Using PBE+D3 in SIESTA, the band gaps were calculated for 10 crystals of three elements, and the results are tabulated below. Before the calculations, the structures were relaxed using LDA. The mean atomic mass is not a calculated result but follows from the formula.

| crystal | structure | band gap (eV) | mean atomic mass (u) |
|---|---|---|---|
| Cd8SeS7 | P3m1 | 1.12 | 75 |
| Hg8SeS7 | P3m1 | 0.00 | 119 |
| Si3Ge3N8 | Imm2 | 2.22 | 30 |
| GaInO3 | R-3 | 1.92 | 47 |
| Ga2BSb3 | Cc | 0.58 | 86 |
| GaPO4 | P3_121 | 4.89 | 27 |
| Al2BiAs | R3m | 0.00 | 84 |
| Mg8SeS7 | P3m1 | 3.03 | 31 |
| Ga2BP3 | Cc | 1.09 | 41 |
| Zn8SeS7 | P3m1 | 2.22 | 52 |

The band gap drops steadily down the group: Zn8SeS7 2.22 eV, Cd8SeS7 1.12 eV, Hg8SeS7 0.00 eV. On the whole, the mean atomic mass falls as the band gap rises. For Zn8SeS7 and Ga2BP3 the order is different: Zn8SeS7 has the larger band gap (2.22 eV versus 1.09 eV), while its mean atomic mass (52 u) is higher than that of Ga2BP3 (41 u).